Below are the distance to the site's neighbours and change in volume per atom for 12 point defects in crystals that contain phosphorus. All values are my own calculations, done with PBEsol in Quantum ESPRESSO 7.5.

| crystal | crystal structure | defect | mean distance to neighbours (Å) | change in volume (%) |
|---|---|---|---|---|
| LaP | rock salt | Ca-doped, cell of 32 atoms | 3.00 | -0.37 |
| SnP | rock salt | Si-doped, cell of 32 atoms | 2.75 | 0.00 |
| Nb4CoP | P4/mcc | As-doped, cell of 24 atoms | 2.64 | 1.22 |
| AlGa2Sb2P | P3m1 | Se-doped, cell of 24 atoms | 2.58 | -0.74 |
| NbP | Imm2 | Si-doped, +0.75% biaxial strain in the (100) plane, cell of 36 atoms | 2.56 | 0.07 |
| AlIn5As3P3 | P3m1 | Mg-doped, cell of 36 atoms | 2.52 | -0.33 |
| GaAlP2 | P-4m2 | Hg-doped, cell of 32 atoms | 2.50 | 1.15 |
| TaNbP2 | Imm2 | W-doped, cell of 36 atoms | 2.49 | -0.43 |
| Al2PN | P3m1 | 11.1% Se | 2.41 | 1.25 |
| Al2Ga3InP6 | Pmm2 | Zn-doped, cell of 24 atoms | 2.34 | -0.48 |
| Al4As3P | R3m | O-doped, cell of 32 atoms | 2.28 | -1.94 |
| In2BP2N | P3m1 | Si-doped, cell of 24 atoms | 1.76 | 3.78 |

I get the largest change in volume per atom for Si-doped In2BP2N, at 3.78 %, and the smallest change in volume per atom for O-doped Al4As3P, at -1.94 %. The change in volume per atom and the distance to the site's neighbours do not appear to be related in any clear way here.